Results for crystals that contain nickel: volume per atom and shear modulus

For 18 crystals that contain nickel, the volume per atom and shear modulus were calculated with PET-OMat-S, using UPET, and the results are collected in the table. It should be kept in mind that some of these crystals exist only on paper, and calculations like these do not show whether they can be made.

```
crystal      structure  volume per atom (Å³)  shear modulus (GPa)
In2Ni3PBr          R3m                17.186                   33
MnFeNi2Ge2       P-6m2                12.386                   51
BeNi         CsCl type                 8.820                   87
MnFeNi4Pt2      I4/mmm                12.519                   95
Co2Ni3Si10        R-3m                13.011                   49
CoNiSi2Ge2        P4mm                14.129                   38
CdNiSb4         P2_1/c                24.806                   17
Ni5Ir3            Cmm2                12.332                  109
VNi4Mo            Pmmm                11.865                   91
Al5CoNi2Rh2       C2/m                12.648                   54
Ni2AuPd          I-4m2                13.783                   32
NiPd2Pt           Pmm2                14.359                   55
FeNi5            P-3m1                10.905                   89
Al4Ni5Cu        P4/mmm                11.846                   56
Ni3SeS              P3                14.278                   46
Ni2CuAg           Amm2                12.701                   41
Zn5NiO6           P3m1                12.364                   34
Ni2Ir4Ge3         Amm2                13.958                   41
```

In the volume per atom column, the top value is found for CdNiSb4 and the bottom value for BeNi, 24.806 Å³ and 8.820 Å³ respectively. The shear modulus and the volume per atom move mostly in opposite directions: a higher shear modulus usually goes with a smaller volume per atom. Compare NiPd2Pt with Zn5NiO6: although NiPd2Pt has the higher shear modulus, 55 GPa as opposed to 34 GPa, its volume per atom (14.359 Å³) is larger than that of Zn5NiO6 (12.364 Å³).